The values in this table come from PBEsol+D3(BJ) calculations in SIESTA and cover the ionisation energy and electron affinity of 6 films that contain nitrogen. Before these calculations, we relax all crystal structures with r2SCAN.

| crystal | crystal structure | film | ionisation energy (eV) | electron affinity (eV) |
|---|---|---|---|---|
| MgGa2SiN4(100) | I-42m | 11.4 Å | 5.767 | 5.6 |
| Si2SnN4(010) | P2_1/m | 7.6 Å | 5.497 | 5.4 |
| Si3As3N(0001) | P6_3/m | 5.7 Å | 5.297 | 4.3 |
| Al3GaP2N2(11-20) | P3m1 | 8.7 Å | 5.006 | 4.0 |
| AlGa5N6(10-10) | P31m | 9.5 Å | 5.839 | 3.8 |
| AlIn2P2N(11-20) | P3m1 | 3.8 Å | 5.477 | 3.6 |

Across these crystals, knowing the electron affinity tells little about the ionisation energy.